For 11 point defects in crystals that contain arsenic, the table reports density of states near the Fermi level and substitution energy. All entries come from PBE calculations run in VASP 6.6.1.

| crystal | crystal structure | defect | DOS within 0.4 eV of the Fermi level (states/eV per atom) | substitution energy (eV) |
|---|---|---|---|---|
| Ga2InSb2As | P3m1 | Se-doped, cell of 24 atoms | 0.121 | -0.74 |
| CaNi2As2 | I4/mmm | Si-doped, cell of 25 atoms | 0.554 | -0.10 |
| LiAg2AsO4 | I-42m | Hg-doped, cell of 32 atoms | 0.107 | 0.36 |
| CuAgAs2Te2 | Pmn2_1 | P-doped, cell of 24 atoms | 0.260 | 0.38 |
| SnAs | rock salt | Ge-doped, cell of 32 atoms | 0.391 | 0.48 |
| Li2Mg3As2S | P4/mmm | Sb-doped, cell of 32 atoms | 0.167 | 0.57 |
| Nb2AsP | Imm2 | Si-doped, cell of 36 atoms | 0.328 | 0.76 |
| NaSn2As2 | R-3m | Pb-doped, cell of 35 atoms | 0.270 | 0.95 |
| YCuAs2 | P4/nmm | Si-doped, cell of 32 atoms | 0.291 | 1.01 |
| Hf3As2S3 | P-62m | Si-doped, cell of 24 atoms | 0.231 | 1.29 |
| ZrCuSiAs | P4/nmm | Ta-doped, cell of 32 atoms | 0.239 | 1.56 |

Between substitution energy and density of states near the Fermi level, the table shows no evident link. Each defect is neutral, and its energy assumes atoms exchanged with the pure elements.